Here are the surface energy and mean nearest-neighbour distance I calculated for 13 films that contain cobalt, using MACE-MPA-0 as implemented in MACE 0.3.16.

```
crystal,crystal structure,film,surface energy (J/m²),mean nearest-neighbour distance (Å)
TiTaAl3Co(010),Amm2,7.5 Å,1.78,2.56
Al2CoRu(110),P4/mmm,4.1 Å,2.13,2.48
MnCoNi2B2(110),Fmm2,3.6 Å,2.14,1.96
Co3Si(0001),P6_3/mmc,3.9 Å,1.99,2.46
ScCoSi(010),Pnma,4.0 Å,1.77,2.31
VCoSi(110),half-Heusler,3.8 Å,2.00,2.24
FeCoB2(010),Pmc2_1,11.7 Å,2.95,1.94
Al2CoNi(110),P4/mmm,4.0 Å,1.91,2.47
Ti2CoCuSb2(11-20),R3m,8.4 Å,1.30,2.49
CoCuAg(010),P2_1/m,5.4 Å,1.16,2.45
CoPd(001),C2/m,8.7 Å,1.71,2.51
CoReP(001),Pnma,10.1 Å,2.20,2.21
Co2Cu(11-20),CdI2 type,4.9 Å,2.15,2.40
```

No crystal in the table has a mean nearest-neighbour distance above that of TiTaAl3Co(010), which is 2.56 Å, or below that of FeCoB2(010), which is 1.94 Å. The mean nearest-neighbour distance and the surface energy broadly run against each other here, so that a larger mean nearest-neighbour distance usually comes with a lower surface energy. Al2CoRu(110) and ScCoSi(010) go against the trend. With a mean nearest-neighbour distance of 2.48 Å, Al2CoRu(110) lies above ScCoSi(010) at 2.31 Å, while its surface energy is higher, at 2.13 J/m² against 1.77 J/m². TiTaAl3Co(010) and CoCuAg(010) go against it too, since TiTaAl3Co(010) has the larger mean nearest-neighbour distance (2.56 Å against 2.45 Å) and yet its surface energy is higher than that of CoCuAg(010) (1.78 J/m² against 1.16 J/m²). Although the mean nearest-neighbour distance of MnCoNi2B2(110) (1.96 Å) is close to that of FeCoB2(010) (1.94 Å), the two crystals are quite far apart in surface energy, with 2.14 J/m² against 2.95 J/m².